# Crystals of three elements: shear modulus and formation energy

Calculations with PET-MAD-S 1.6 in UPET 0.3.1 give the shear modulus and formation energy of the 10 crystals of three elements shown in the table.

```
crystal,structure,shear modulus (GPa),formation energy (eV/atom)
Ca2SbCl,P3m1,6.57,-1.7167
KSnP,P6_3mc,19.89,-0.4723
In5SbP4,Imm2,27.83,-0.3205
Al2SbAs,Pmm2,33.44,-0.4093
Sr3CaS4,Pm-3m,36.16,-2.4854
YAlN2,P-4m2,41.65,-1.4519
Pt2SiGe,P2_1/m,48.65,-0.5793
TaMoC2,P4/mmm,120.62,-0.3102
HfTa2Si6,C222,125.08,-0.4634
Ta3WC4,C2/c,152.47,-0.5010
```

Reading down the shear modulus column, the highest value is that of Ta3WC4, 152.47 GPa, and the lowest value is that of Ca2SbCl, 6.57 GPa. Within this set, the formation energy does not follow the shear modulus in any clear way. Split the table into the 3 crystals that contain tantalum and the rest. The mean shear modulus is 132.72 GPa for the first group and 30.60 GPa for the second.